**Crystals of space group P-6m2 that contain bromine: elastic constant C13 and lattice parameter c**

The table lists elastic constant C13 and lattice parameter c for 13 crystals of space group P-6m2 that contain bromine. I calculated all values with PBE in VASP.

\begin{tabular}{lrr}
\hline
crystal & C13 (GPa) & c (Å) \\
\hline
Cs3HBr2 & 5 & 13.214 \\
Cs3IBr2 & 6 & 13.903 \\
Cs3Br2Cl & 7 & 13.375 \\
Cs3BrCl2 & 7 & 13.202 \\
Rb3BrCl2 & 8 & 12.516 \\
CsBa2AsBr2 & 10 & 13.153 \\
Tl3I2Br & 12 & 12.882 \\
In3I2Br & 13 & 12.744 \\
Tl3Br2Cl & 14 & 12.278 \\
Tl3BrCl2 & 14 & 12.154 \\
In3BrCl2 & 16 & 12.054 \\
RbPb2PBr2 & 18 & 12.549 \\
ScV2BrN2 & 83 & 9.380 \\
\hline
\end{tabular}

Of all entries, ScV2BrN2 has the highest elastic constant C13 (83 GPa) and Cs3HBr2 the lowest (5 GPa). Where the elastic constant C13 is higher, the lattice parameter c is mostly smaller.

One exception: RbPb2PBr2 has a higher elastic constant C13 than Tl3BrCl2, 18 GPa against 14 GPa, but its lattice parameter c is larger, 12.549 Å against 12.154 Å. I see one more departure in Tl3I2Br and Rb3BrCl2. Although Tl3I2Br has the higher elastic constant C13 at 12 GPa (Rb3BrCl2: 8 GPa), the lattice parameter c of Tl3I2Br is larger, at 12.882 Å compared with 12.516 Å for Rb3BrCl2.